## Calculated lattice parameter a and density of crystals with the bcc structure

The table below lists the lattice parameter a and density of 6 crystals with the bcc structure. All values were calculated with r2SCAN-L using VASP.

\begin{tabular}{lrr}
\hline
crystal & a (Å) & density (g/cm³) \\
\hline
Ag & 3.2932 & 10.0 \\
Mo & 3.1615 & 10.1 \\
Pd & 3.1340 & 11.5 \\
Rh & 3.0735 & 11.8 \\
Ru & 3.0525 & 11.8 \\
Au & 3.3091 & 18.1 \\
\hline
\end{tabular}

When the entries are compared, no systematic connection is found between the lattice parameter a and the density.